# Point defects in crystals that contain sulfur: change in volume per atom and maximum gap near the Fermi level

This entry recorded the change in volume per atom and maximum gap near the Fermi level of 12 point defects in crystals that contain sulfur. All values were calculated at the LDA level with SIESTA.

| crystal | crystal structure | defect | change in volume (%) | max. gap near the Fermi level (eV) |
|---|---|---|---|---|
| Zn4SeS3 | Pm | 8.33% Cl | 2.1 | 1.9 |
| CdZnS2 | P3m1 | 5.56% I | 3.7 | 1.5 |
| NbCu3S4 | P-43m | 25% P | −0.4 | 1.4 |
| BiSBr | Pnma | 25% Pb | −1.2 | 1.3 |
| ZnS | P6_3mc | 25% P | 0.2 | 1.3 |
| CdS | wurtzite | Br-doped, +0.75% biaxial strain in the (0001) plane, cell of 36 atoms | 1.0 | 1.0 |
| In2S3 | R-3c | 25% Cd | −0.3 | 0.7 |
| Cd2SeS | P3m1 | Cu-doped, −2.4% biaxial strain in the (0001) plane, cell of 36 atoms | −1.1 | 0.6 |
| Ga4TeSe2S | P3m1 | I-doped, cell of 32 atoms | −0.5 | 0.5 |
| W4Se5S3 | Pm | 25% Ta | 1.1 | 0.4 |
| ZrHf3S8 | C2/m | 12.5% Br | 1.2 | 0.3 |
| CdHgS2 | Cm | 8.33% Cl | 2.3 | 0.2 |

In these data, the maximum gap near the Fermi level did not follow the change in volume per atom in any recognisable way. The maximum gap near the Fermi level ranged from 0.2 eV for CdHgS2 with 8.33% Cl to 1.9 eV for Zn4SeS3 with 8.33% Cl. For the 3 crystals that contain zinc, the mean maximum gap near the Fermi level came to 1.6 eV. The remaining crystals averaged 0.7 eV.